**Calculated shear modulus and maximum zone-centre phonon frequency without LO shift of crystals of space group C2 that contain tin**

The table below gives the shear modulus and maximum zone-centre phonon frequency without LO shift of 10 crystals of space group C2 that contain tin, as calculated with SevenNet-l3i5 in SevenNet.

| crystal | shear modulus (GPa) | max. phonon at Γ, no LO shift (cm⁻¹) |
|---|---|---|
| Si3SnO8 | 23 | 1152.0 |
| MgSi2SnO7 | 64 | 1115.1 |
| Si3Ge2SnN8 | 95 | 924.2 |
| Si2GeSn3N8 | 64 | 886.4 |
| SiSn3O8 | 42 | 861.7 |
| Sn4Se7S | 5 | 309.4 |
| PtSn3Se2S6 | 18 | 303.8 |
| HfSn3Se2S6 | 18 | 299.0 |
| VSn3Se2S6 | 17 | 289.2 |
| CdAu10Sn | 10 | 139.1 |

- A tendency can be seen for the shear modulus to be higher where the maximum zone-centre phonon frequency without LO shift is higher.
- An exception is seen with Si3SnO8 and Si2GeSn3N8: Si3SnO8 has the higher maximum zone-centre phonon frequency without LO shift (1152.0 cm⁻¹ against 886.4 cm⁻¹), yet its shear modulus (23 GPa) is lower than that of Si2GeSn3N8 (64 GPa).
- Another case of this kind is given by Sn4Se7S and HfSn3Se2S6. The maximum zone-centre phonon frequency without LO shift of Sn4Se7S is higher, at 309.4 cm⁻¹ against 299.0 cm⁻¹, but the shear modulus of Sn4Se7S is lower, with 5 GPa compared with 18 GPa for HfSn3Se2S6.
- Of all crystals listed, Si3SnO8 has the highest maximum zone-centre phonon frequency without LO shift, at 1152.0 cm⁻¹, and CdAu10Sn the lowest, at 139.1 cm⁻¹.